# Calculated mean nearest-neighbour distance and density for crystals that contain cadmium

We calculated the mean nearest-neighbour distance and density of 8 crystals that contain cadmium with PET-OMat-S+D3(BJ), using UPET 0.3.1. The results are collected in the table. The mean atomic mass needed no calculation beyond the formula.

```
crystal        structure  mean nearest-neighbour distance (Å)  mean atomic mass (u)  density (g/cm³)
Cd5Te4Se             R3m                                 2.77                   115             5.72
Zn2CdTe3            P3m1                                 2.66                   104             5.72
MgCdI2Br2           Pmm2                                 2.65                    92             4.24
MgCd6Hg5Te6S6       P31m                                 2.63                   111             6.17
Cd6TeSe2S3          P31m                                 2.58                    88             5.25
Zn2Cd2SeS3          Fmm2                                 2.41                    66             4.80
MnZnCdS3            Imm2                                 2.39                    55             4.18
CdZnS2              Ima2                                 2.38                    60             4.52
```

Of the crystals in the table, MgCd6Hg5Te6S6 had the highest density (6.17 g/cm³) and MnZnCdS3 the lowest density (4.18 g/cm³). In most cases, the crystals with the higher mean atomic mass also showed the higher density. The trend did not hold for MgCdI2Br2 and Zn2Cd2SeS3: MgCdI2Br2 had the higher mean atomic mass (92 u, against 66 u for Zn2Cd2SeS3), but its density, 4.24 g/cm³, was lower than that of Zn2Cd2SeS3, 4.80 g/cm³. More room per atom (35.9 Å³ for MgCdI2Br2, 23.0 Å³ for Zn2Cd2SeS3) explained why MgCdI2Br2 was less dense than Zn2Cd2SeS3 even with heavier atoms. Taking only the 4 crystals that contain tellurium gave a mean density of 5.71 g/cm³. The other crystals averaged 4.43 g/cm³.